## Calculated densities of states near the Fermi level for crystals that contain hafnium

Here we look at 14 crystals that contain hafnium. Their densities of states near the Fermi level were calculated with PBE+SOC, using GPAW, and are given in the table. For the crystal structures we relied on a previous relaxation done with PBE. The mean atomic mass column is simply worked out from each formula.

\begin{tabular}{lrrr}
\hline
crystal & structure & mean atomic mass (u) & DOS within 0.2 eV of the Fermi level (states/eV per atom) \\
\hline
CaHfH6 & R-3m & 28.08 & 0.054 \\
BaHfH6 & R-3m & 40.23 & 0.080 \\
HfC & rock salt & 95.25 & 0.134 \\
HfSi & Pnma & 103.29 & 0.216 \\
HfTiSi4 & Amm2 & 56.45 & 0.237 \\
HfWC2 & R-3m & 96.59 & 0.289 \\
HfTaC2 & R-3m & 95.87 & 0.293 \\
HfTiNbN3 & P3m1 & 60.21 & 0.392 \\
HfTiTaN3 & P3m1 & 74.89 & 0.395 \\
HfTiWN3 & P3m1 & 75.37 & 0.465 \\
HfTiMoN3 & P3m1 & 60.72 & 0.531 \\
HfNi2Si2 & I4/mmm & 70.41 & 0.536 \\
HfWSi4 & Amm2 & 79.11 & 0.580 \\
HfTi2V2Si3 & Pm & 57.55 & 0.815 \\
\hline
\end{tabular}

We looked for a link between the density of states near the Fermi level and the mean atomic mass, but in this table there is no clear one. On average, the density of states near the Fermi level is 0.473 states/eV per atom for the 6 crystals that contain titanium and 0.273 states/eV per atom for the rest.